All 10 crystals of space group C222 in the table were run with MACE-MPA-0 in MACE, and the columns give mean nearest-neighbour distance and formation energy.

| crystal | mean nearest-neighbour distance (Å) | formation energy (eV/atom) |
|---|---|---|
| Cr2MoGe6 | 2.62 | 0.0125 |
| V2Zn3Al3 | 2.60 | −0.1149 |
| Ga3Sb2P | 2.50 | −0.2197 |
| Hf2WMoSi8 | 2.59 | −0.3627 |
| Zr2WMoSi8 | 2.60 | −0.3752 |
| Ta2WSi6 | 2.56 | −0.4282 |
| Ti2WMoSi8 | 2.53 | −0.4864 |
| HfTi3O8 | 1.96 | −3.3329 |
| Zr2HfTiO8 | 2.04 | −3.4709 |
| Zr3HfO8 | 2.09 | −3.5633 |

In general, a larger mean nearest-neighbour distance comes with a higher formation energy in this table. Zr2WMoSi8 goes against this: its mean nearest-neighbour distance is larger than that of Ga3Sb2P (2.60 Å against 2.50 Å), yet its formation energy is lower, −0.3752 eV/atom against −0.2197 eV/atom.